### Maximum atomic spin moments across crystals that contain manganese

The table lists maximum atomic spin moments for 14 crystals that contain manganese, calculated with LDA in GPAW 26.7.0. All structures were relaxed with r2SCAN before these calculations. Mean atomic mass is not a calculated result. It follows from the formula.

```
crystal            mean atomic mass (u)  max. spin moment of an atom (μB)
MnGeO3 (R-3)                      35.11                               4.3
TiMnO3 (R3c)                      30.16                               4.2
CsMnI3 (P6_3/mmc)                113.71                               4.2
MnBeSe2 (P-4m2)                   55.47                               4.1
MnCdSe2 (Cm)                      81.32                               4.1
MnCr2S4 (spinel)                  41.02                               4.0
Li7Mn4IrO12 (C2)                  27.19                               3.4
Li7Mn4CoO12 (C2)                  21.64                               3.2
MnFeNi9Pt (Amm2)                  69.51                               3.0
Mn5FeSn2 (Amm2)                   70.99                               2.9
KLiMnCl6 (P312)                   34.85                               2.8
KMnAgCl6 (P312)                   46.07                               2.7
MgMn6GeSn5 (P6mm)                 78.47                               2.5
Mn5FeGe2 (Amm2)                   59.47                               2.4
```

MnGeO3 has the largest maximum atomic spin moment, 4.3 μB. Mn5FeGe2 has the smallest, 2.4 μB. The table gives no clear connection between maximum atomic spin moment and mean atomic mass.